**A table of distance to the site's neighbours and change in volume per atom for magnesium-doped crystals**

The distance to the site's neighbours and change in volume per atom shown below were not measured but calculated, with MACE-MPA-0 in MACE, for 8 magnesium-doped crystals.

| crystal | crystal structure | defect | mean distance to neighbours (Å) | change in volume (%) |
|---|---|---|---|---|
| Ni | fcc | Mg-doped, cell of 27 atoms | 2.530 | 1.29 |
| GaN | wurtzite | Mg-doped, cell of 36 atoms | 2.063 | 0.70 |
| SiGeSn | Cm | Mg-doped, cell of 24 atoms | 2.633 | 0.43 |
| ZnCd3O4 | P-43m | Mg-doped, cell of 32 atoms | 2.001 | -0.07 |
| Cu2ZnSnSe4 | I-42m | Mg-doped, cell of 40 atoms | 2.580 | -0.54 |
| GaInP2 | P-4m2 | Mg-doped, cell of 32 atoms | 2.530 | -0.71 |
| In4SbAsP2 | R3m | Mg-doped, cell of 32 atoms | 2.658 | -0.71 |
| ScB2 | P6/mmm | Mg-doped, cell of 24 atoms | 2.521 | -0.96 |

Sorting the table by distance to the site's neighbours leaves the values of change in volume per atom in no recognisable order, so the two appear unrelated in this set. Two crystals can be alike in one property and quite different in another. Mg-doped Ni and Mg-doped ScB2 have nearly the same distance to the site's neighbours, 2.530 Å and 2.521 Å, but their change in volume per atom differs clearly, at 1.29 % and -0.96 %. Reading down the column, we find that the change in volume per atom is largest for Mg-doped Ni, at 1.29 %, and smallest for Mg-doped ScB2, at -0.96 %.